### Computed distance to the site's neighbours and change in volume per atom for a set of point defects in crystals that contain oxygen

Below are 10 point defects in crystals that contain oxygen with their distance to the site's neighbours and change in volume per atom. All values were calculated with SevenNet-l3i5 using SevenNet.

```
crystal    crystal structure                                                            defect  mean distance to neighbours (Å)  change in volume (%)
Y2Si3N4O3            P-42_1m                                         B-doped, cell of 48 atoms                             1.60                -1.554
Ga2O3                   C2/m                                         N-doped, cell of 30 atoms                             1.98                 0.499
MgGeSnO5                Amm2                                         N-doped, cell of 48 atoms                             2.01                 0.592
WO3                   P6/mmm                                                          11.1% Ta                             1.98                 0.840
Ta2O5                   Cmmm                                        Au-doped, cell of 28 atoms                             2.07                 0.851
SnO2                P4_2/mnm                                        Sb-doped, cell of 24 atoms                             2.08                 1.581
GeO2                    Pnnm  F-doped, −1% biaxial strain in the (100) plane, cell of 24 atoms                             2.08                 1.789
AlAgO2              P6_3/mmc                    25% Hg, +1% biaxial strain in the (0001) plane                             2.25                 3.564
MgO                    Pm-3n                                        Sb-doped, cell of 24 atoms                             2.26                 3.952
LaYTa2O8                  P2                                                          6.25% Cl                             2.43                 5.996
```

Of all entries, LaYTa2O8 with 6.25% Cl has the largest distance to the site's neighbours, at 2.43 Å, and B-doped Y2Si3N4O3 the smallest, at 1.60 Å. As a rule, a larger distance to the site's neighbours goes with a larger change in volume per atom, though not in every case. The tendency fails for N-doped MgGeSnO5 and WO3 with 11.1% Ta. Although N-doped MgGeSnO5 has the larger distance to the site's neighbours (2.01 Å against 1.98 Å), its change in volume per atom is smaller (0.592 % against 0.840 %).